Calculated shear modulus, Poisson's ratio and formation energy of crystals of space group Cm that contain nitrogen

Calculations with MACE-MPA-0 in MACE gave the shear modulus, Poisson's ratio and formation energy of 8 crystals of space group Cm that contain nitrogen. The table shows the results. Some of these crystals exist only on paper. Calculations of this kind do not show which of them can be made.

```
crystal      shear modulus (GPa)  Poisson's ratio  formation energy (eV/atom)
TaNb3N4                      157           0.3058                     -0.9893
TaNb4VC2N4                   122           0.3382                     -0.7384
Sc3AlGaInN6                  112           0.2606                     -1.0907
Ta5WN3                       110           0.3355                     -0.7950
Al4GaInN6                     99           0.2612                     -1.0261
CrMoCN                        90           0.3281                     -0.2026
Al2Ga4SbPN4                   29           0.2974                     -0.3946
Ga3BAs3N                      24           0.3179                     -0.0641
```

There is an inverse trend between the formation energy and the shear modulus. Crystals with a higher formation energy mostly show a lower shear modulus. An exception is TaNb4VC2N4. Its formation energy of -0.7384 eV/atom is higher than the -1.0261 eV/atom of Al4GaInN6. Its shear modulus of 122 GPa is higher than the 99 GPa of Al4GaInN6. This is not the only exception. For TaNb3N4 and Sc3AlGaInN6, the formation energy is -0.9893 eV/atom and -1.0907 eV/atom, so TaNb3N4 has the higher formation energy. The shear modulus is 157 GPa for TaNb3N4 and 112 GPa for Sc3AlGaInN6, so the shear modulus of TaNb3N4 is higher. The formation energy is highest for Ga3BAs3N, at -0.0641 eV/atom. It is lowest for Sc3AlGaInN6, at -1.0907 eV/atom.